## Table of band gaps for crystals of space group I-42m

For 7 crystals of space group I-42m, the band gaps were calculated in GPAW with r2SCAN, and the table collects the results. The mean atomic mass followed directly from the chemical formula.

\begin{tabular}{lrr}
\hline
crystal & band gap (eV) & mean atomic mass (u) \\
\hline
CdAg2SiTe4 & 0.624 & 108 \\
Li2GePbS4 & 2.606 & 53 \\
ZrHf2SnS8 & 1.318 & 69 \\
Cu3BiO4 & 0.000 & 58 \\
Cu3PTe4 & 0.000 & 92 \\
CdCu2SiS4 & 1.393 & 49 \\
Ga2TlCuTe4 & 0.000 & 115 \\
\hline
\end{tabular}

Taken as a group, the 3 crystals that contain sulfur averaged 1.772 eV in band gap, the remaining ones 0.156 eV. Where the band gap was larger, the mean atomic mass was usually lower. A counterexample was CdAg2SiTe4 compared with Cu3BiO4. Its band gap of 0.624 eV exceeded the 0.000 eV of Cu3BiO4, but its mean atomic mass of 108 u was higher than the 58 u of Cu3BiO4. Calculations of this kind do not tell whether every crystal here can be made. Some of them exist only on paper.